Tabulated are calculated distance to the site's neighbours, density of states near the Fermi level and change in volume per atom (PBE, Quantum ESPRESSO 7.5) for 10 point defects in crystals that contain indium.

| crystal | crystal structure | defect | mean distance to neighbours (Å) | DOS within 0.4 eV of the Fermi level (states/eV per atom) | change in volume (%) |
|---|---|---|---|---|---|
| In3Sb2P | P3m1 | Sn-doped, cell of 24 atoms | 2.797 | 0.13 | 1.1 |
| AlInCu | Amm2 | 25% Hg | 3.087 | 0.36 | 0.0 |
| In6Sb2As3P | P3m1 | 16.7% Hg | 2.943 | 0.50 | -0.9 |
| In | I4/mmm | 3.7% Ga | 3.337 | 0.46 | -1.0 |
| In2Pt | antifluorite | Al-doped, cell of 24 atoms | 2.669 | 0.43 | -1.3 |
| In4Sb3N | P-4m2 | 25% Cd | 2.399 | 0.24 | -1.6 |
| In3Pt2Sn | R3m | 16.7% Ag | 2.802 | 0.38 | -1.7 |
| InBSb2 | P-4m2 | 25% Zn | 2.664 | 0.24 | -3.8 |
| InN | rock salt | 25% V | 2.324 | 0.40 | -4.5 |
| ScAlInAs3 | P3m1 | 16.7% C | 2.430 | 0.37 | -8.4 |

Crystals with a larger distance to the site's neighbours mostly have a larger change in volume per atom as well. Counter to this, the change in volume per atom of In with 3.7% Ga (-1.0 %) is smaller than that of Sn-doped In3Sb2P (1.1 %), although In with 3.7% Ga has the larger distance to the site's neighbours (3.337 Å against 2.797 Å). The trend also fails for In3Pt2Sn with 16.7% Ag versus Al-doped In2Pt, where the larger distance to the site's neighbours of In3Pt2Sn with 16.7% Ag (2.802 Å vs. 2.669 Å) is accompanied by a smaller change in volume per atom (-1.7 % vs. -1.3 %). The change in volume per atom is largest for Sn-doped In3Sb2P, at 1.1 %, and smallest for ScAlInAs3 with 16.7% C, at -8.4 %. In4Sb3N with 25% Cd and ScAlInAs3 with 16.7% C have nearly the same distance to the site's neighbours (2.399 Å and 2.430 Å) but clearly different changes in volume per atom (-1.6 % and -8.4 %).